Substitution energy, distance to the site's neighbours and maximum gap near the Fermi level for gallium-doped crystals

Calculations with PBEsol in VASP supplied the substitution energy, distance to the site's neighbours and maximum gap near the Fermi level shown here for 13 gallium-doped crystals.

```
crystal	crystal structure	defect	substitution energy (eV)	mean distance to neighbours (Å)	max. gap near the Fermi level (eV)
SiGe	zinc blende	Ga-doped, cell of 32 atoms	0.1	2.4215	0.396
ScBi2SbTe6	–	Ga-doped, sheet, cell of 20 atoms	0.4	3.0885	0.706
CdS	wurtzite	Ga-doped, cell of 36 atoms	0.7	2.3533	0.994
MgZn2O3	P3m1	Ga-doped, cell of 24 atoms	-0.1	1.9001	1.046
SiC	zinc blende	Ga-doped, cell of 32 atoms	2.6	1.9973	1.277
Si2CO2	–	Ga-doped, sheet, cell of 20 atoms	3.1	1.9218	1.615
GeO2	P4_2/mnm	Ga-doped, cell of 24 atoms	1.3	1.9521	1.755
Hf3Si3N8	C2	Ga-doped, cell of 28 atoms	2.1	2.0311	1.826
HfSiO4	Cmmm	Ga-doped, cell of 24 atoms	3.3	2.0348	2.112
AlN	P6_3/mmc	Ga-doped, cell of 32 atoms	2.3	2.0183	3.072
ZnAl2O4	spinel	Ga-doped, cell of 28 atoms	1.7	1.9703	3.389
TiO2	Fd-3m	Ga-doped, cell of 24 atoms	6.2	1.8229	3.425
Si3GeO8	Cmmm	Ga-doped, cell of 24 atoms	4.4	1.9272	3.603
```

Maximum gap near the Fermi level and substitution energy tend to rise together here: where the maximum gap near the Fermi level is larger, the substitution energy is usually higher too. Consider Ga-doped ZnAl2O4 and Ga-doped Si2CO2. Although the maximum gap near the Fermi level of Ga-doped ZnAl2O4 is larger (3.389 eV against 1.615 eV), its substitution energy is lower: 1.7 eV against 3.1 eV.

Defect energies here are for neutral defects, with atoms exchanged with the pure elements.